**Calculated net spin moments per atom for crystals that contain cobalt**

The table lists the net spin moments per atom of 17 crystals that contain cobalt, calculated with PBE in FLEUR MaX-R8.1. Structural relaxation had been performed beforehand with PBEsol. The mean atomic mass in the table was obtained directly from the formula and not from the calculations.

| crystal | structure | mean atomic mass (u) | net moment per atom (μB) |
|---|---|---|---|
| MnFe2Co | Imma | 56 | 1.995 |
| GaFe2Co3 | P4/mmm | 60 | 1.594 |
| FeCoNiPt | Pmm2 | 92 | 1.362 |
| Co3PdIr | P2/m | 95 | 1.164 |
| CoPd | NiAs type | 83 | 1.104 |
| TiCo2O4 | spinel | 33 | 0.857 |
| Co2Ni2PdPt3 | P4mm | 116 | 0.816 |
| Sr2FeCoO6 | P4/mmm | 39 | 0.590 |
| CoNi2Cu2Pt | P3m1 | 83 | 0.465 |
| InCoNi | P3m1 | 77 | 0.376 |
| Tl3Co | P4_2/mnm | 168 | 0.219 |
| VCo8Si2Ge | Pm | 54 | 0.189 |
| CoNiW2 | P4/mmm | 121 | 0.154 |
| MnAl4Co2Ni | P4/mmm | 42 | 0.125 |
| CoW6Mo | P-6m2 | 157 | 0.092 |
| Al2CoIr | P4/mmm | 76 | 0.060 |
| CoO | R-3m | 37 | 0.000 |

The largest net spin moment per atom in the table was found for MnFe2Co, at 1.995 μB, and the smallest for CoO, at 0.000 μB. Within this set of crystals, the mean atomic mass showed no clear dependence on the net spin moment per atom. The 4 crystals that contain iron had a mean net spin moment per atom of 1.385 μB, compared with 0.432 μB for the others.